The table below lists the energy above the bulk and mean nearest-neighbour distance of 7 sheets that contain zinc. All values were calculated with r2SCAN+D3(BJ) in the unnamed plane-wave code.

| crystal | form | energy above the bulk (J/m²) | mean nearest-neighbour distance (Å) |
|---|---|---|---|
| ZnI2 | 3 layers | 0.21 | 2.6227 |
| ZnSnSe2 | 3 layers | 0.41 | 2.5459 |
| ZnIn2S4 | single layer | 0.56 | 2.4085 |
| Zn2In2S5 | 2 layers | 0.93 | 2.3824 |
| ZnGa2S4 | single layer | 0.27 | 2.2708 |
| ZnSn3O4 | 3 layers | 0.49 | 2.0728 |
| ZnSn2O3 | 2 layers | 0.37 | 2.0581 |

Knowing the mean nearest-neighbour distance of a crystal here does not tell you much about its energy above the bulk. Of all the crystals in the table, ZnI2 has the largest mean nearest-neighbour distance, 2.6227 Å, and ZnSn2O3 has the smallest, 2.0581 Å.